Here we give the volume per atom and minimum direct gap of 10 crystals that contain sodium. The values come from MS2 calculations in GPAW 26.7.0. The mean atomic mass comes from the formula alone, not from the calculations.

| crystal | structure | volume per atom (Å³) | mean atomic mass (u) | minimum direct gap (eV) |
|---|---|---|---|---|
| NaI | rock salt | 33.6 | 74.95 | 4.49 |
| NaBeSb | P6_3/mmc | 22.8 | 51.25 | 1.77 |
| Na2Se | antifluorite | 25.8 | 41.65 | 2.67 |
| NaLi2Sb | Heusler | 19.4 | 39.66 | 2.35 |
| Na3BrCl2 | P-6m2 | 23.6 | 36.63 | 4.67 |
| NaLi2As | Heusler | 16.2 | 27.95 | 2.32 |
| Na3Cl2F | I4/mmm | 19.2 | 26.48 | 5.59 |
| NaCaF3 | cubic perovskite | 17.1 | 24.01 | 5.52 |
| NaBeP | P6_3/mmc | 16.9 | 20.99 | 2.35 |
| NaLi2P | Heusler | 14.9 | 16.96 | 3.25 |

NaI has the largest volume per atom in the table, 33.6 Å³. NaLi2P has the smallest, 14.9 Å³. Crystals with a larger volume per atom mostly have a higher mean atomic mass as well. There are exceptions. Among the departures from this tendency is NaCaF3. Its volume per atom of 17.1 Å³ exceeds the 16.2 Å³ of NaLi2As, whereas its mean atomic mass (24.01 u) is lower than the 27.95 u found for NaLi2As. Group the crystals that contain lithium. There are 3 of them, with a mean volume per atom of 16.8 Å³. The others average 22.7 Å³.